For 12 films that contain nitrogen, the minimum direct gap, ionisation energy and electron affinity given below were calculated with WC in GPAW. Before these calculations, the geometries were relaxed with PBE.

\begin{tabular}{lrrrrr}
\hline
crystal & crystal structure & film & minimum direct gap (eV) & ionisation energy (eV) & electron affinity (eV) \\
\hline
Ge2N2O(010) & Cmc2\_1 & 5.8 Å & 1.59 & 6.34 & 4.7 \\
Ga3B2N5(110) & – & 8 Å, B at the surface & 1.39 & 6.08 & 5.1 \\
Ge3N4(0001) & P6\_3/m & 7.8 Å & 0.68 & 5.97 & 5.3 \\
Si3N4(0001) & P6\_3/m & 4.4 Å & 1.34 & 5.89 & 4.6 \\
GaN(110) & – & 8 Å, Ga at the surface & 1.56 & 5.80 & 4.4 \\
Ga3AlN4(11-20) & P3m1 & 8.0 Å & 1.81 & 5.80 & 4.0 \\
GaAlN2(11-20) & R3m & 7.9 Å & 1.82 & 5.65 & 3.8 \\
Al2Ga3N5(110) & – & 8 Å, Al at the surface & 1.89 & 5.38 & 3.9 \\
AlGaPN(11-20) & R3m & 5.3 Å & 0.80 & 5.30 & 4.7 \\
In2PN(11-20) & P3m1 & 7.8 Å & 0.72 & 5.25 & 4.6 \\
GeSnN2(010) & Ima2 & 11.7 Å & 1.14 & 4.52 & 3.9 \\
LiYNCl(11-20) & R3m & 7.0 Å & 2.00 & 3.66 & 1.7 \\
\hline
\end{tabular}

The minimum direct gap broadly decreases as the electron affinity increases across the table. Ge2N2O(010) is an exception: its electron affinity is larger than that of GeSnN2(010) (4.7 eV against 3.9 eV), yet its minimum direct gap is larger (1.59 eV against 1.14 eV). The smallest minimum direct gap, 0.68 eV, belongs to Ge3N4(0001), and the largest, 2.00 eV, to LiYNCl(11-20).